Calculated minimum direct gaps of crystals that contain tin

The table lists the minimum direct gaps of 8 crystals that contain tin, calculated with WC in FLEUR MaX-R8.1. Prior to these calculations, all structures were relaxed with PBEsol. The column for the mean atomic mass is derived from the chemical formula of each crystal.

```
crystal      structure  minimum direct gap (eV)  mean atomic mass (u)
SnC                R3m                      0.8                 65.36
RbLaSn2O6       P4/mmm                      1.8                 55.78
Hf3SnO8          P-4m2                      2.6                 65.18
SnF2        P2_12_12_1                      3.7                 52.24
GeSnC2           P-4m2                      1.5                 53.84
Si5Sn            I-4m2                      0.2                 43.19
ZnCdSn2O6           R3                      1.3                 51.12
Cs2SnI3Br3        Fmm2                      0.3                111.66
```

Within this set of crystals, the mean atomic mass cannot be inferred from the minimum direct gap, since no clear connection between the two is present. The largest minimum direct gap in the table is found for SnF2 (3.7 eV), the smallest for Si5Sn (0.2 eV).